# Density of states near the Fermi level and defect formation energy across point defects in crystals that contain selenium

The values in this table are density of states near the Fermi level and defect formation energy for 15 point defects in crystals that contain selenium, calculated in VASP 6.6.1 at the PBEsol level.

\begin{tabular}{lrrrr}
\hline
crystal & crystal structure & defect & DOS within 0.4 eV of the Fermi level (states/eV per atom) & defect formation energy (eV) \\
\hline
Nb2PdSe3S3 & – & Se vacancy (site 1 of 3), sheet, cell of 26 atoms & 0.325 & 2.2 \\
YSe & I4/mmm & Y interstitial, −2\% biaxial strain in the (001) plane, cell of 33 atoms & 0.494 & 6.5 \\
KCu4Se3 & P4/mmm & Cu vacancy, cell of 31 atoms & 0.523 & 0.3 \\
ZrHfSe4 & R-3m & Se vacancy (next to 1 Hf, 3 Se and 3 Zr), cell of 23 atoms & 0.356 & 0.6 \\
GaInSe2 & P4/mmm & Se vacancy (next to 2 Ga and 4 In), cell of 31 atoms & 0.330 & 1.2 \\
Mo4Te6SeS & – & Mo vacancy (next to 2 Mo, 1 S and 5 Te), sheet, cell of 23 atoms & 0.411 & 1.9 \\
Cr3Se4 & P-1 & Se-on-Cr antisite (site 2 of 2), cell of 28 atoms & 0.491 & 3.1 \\
ZrHfTaSe6 & – & Se vacancy (next to 1 Hf and 2 Zr), sheet, cell of 26 atoms & 0.396 & 2.7 \\
NiSbSe4 & P2/m & Sb-on-Ni antisite, cell of 24 atoms & 0.491 & 0.8 \\
KNi2Se2 & I4/mmm & Ni vacancy, cell of 24 atoms & 1.020 & 0.4 \\
Hf3Te2Se2S2 & – & Hf vacancy (next to 1 S, 3 Se and 2 Te), sheet, cell of 26 atoms & 0.259 & 5.7 \\
Zr4HfSe10 & R-3m & Se vacancy (site 3 of 5), cell of 44 atoms & 0.374 & 0.5 \\
Na6GeSe & P-6m2 & Na vacancy (11-fold site), cell of 23 atoms & 0.249 & 0.0 \\
Li2Mg3As2Se & P4/mmm & Se vacancy, cell of 31 atoms & 0.219 & 3.2 \\
TaInSe2 & P-6m2 & Ta-on-Se antisite, cell of 36 atoms & 0.384 & 4.4 \\
\hline
\end{tabular}

The density of states near the Fermi level does not say much about the defect formation energy here. The two do not follow any clear pattern. Looking at the defect formation energy, the range runs from 0.0 eV for the Na vacancy in Na6GeSe up to 6.5 eV for the Y interstitial in YSe. Compare the Y interstitial in YSe with the Sb-on-Ni antisite in NiSbSe4: the density of states near the Fermi level is 0.494 states/eV per atom versus 0.491 states/eV per atom, nearly equal, but the defect formation energy is 6.5 eV versus 0.8 eV. Atoms are exchanged with the pure elements in these defect energies, and all defects are neutral.